The following table reports calculated degree of spin polarisation near the Fermi level, formation energy and density of states near the Fermi level for 10 crystals that contain chlorine. The calculations were made with PBEsol, and VASP 6.6.1 was used throughout. The column of mean atomic mass is derived from the chemical formulae rather than from the calculations.

```
crystal      structure  degree of spin polarisation (%)  formation energy (eV/atom)  DOS within 0.2 eV of the Fermi level (states/eV per atom)  mean atomic mass (u)
Cs2OsBr3Cl3       Fmm2                             99.7                      -1.176                                                        0.6                  89.1
PrBi2ClO4       P4/mmm                             96.8                      -2.064                                                        1.1                  82.3
Rb2OsBr3Cl3       Fmm2                             98.9                      -1.136                                                        0.6                  78.6
Cs2TiPCl         P-6m2                             82.5                      -0.778                                                        0.5                  76.0
CsCuBrCl2         Cmcm                             80.4                      -1.116                                                        0.8                  69.5
K2OsBr3Cl3        Fmm2                             97.5                      -1.105                                                        0.5                  68.3
Cr2SbCl           R-3m                             72.5                       0.203                                                        0.3                  65.3
Na2OsBr3Cl3       Fmm2                             95.8                      -0.932                                                        0.5                  64.7
Zn3CrAs2Cl2       Cmm2                             84.7                      -0.275                                                        0.2                  58.6
Rb2ZnCoCl6       P-3m1                            100.0                      -1.337                                                        0.7                  50.8
```

Taken as a whole, the table shows a lower formation energy for crystals whose degree of spin polarisation near the Fermi level is higher. Compare Cs2OsBr3Cl3 and PrBi2ClO4: the degree of spin polarisation near the Fermi level is higher for Cs2OsBr3Cl3 (99.7 % against 96.8 %), whereas the formation energy of Cs2OsBr3Cl3 is higher (-1.176 eV/atom against -2.064 eV/atom). This does not follow the tendency.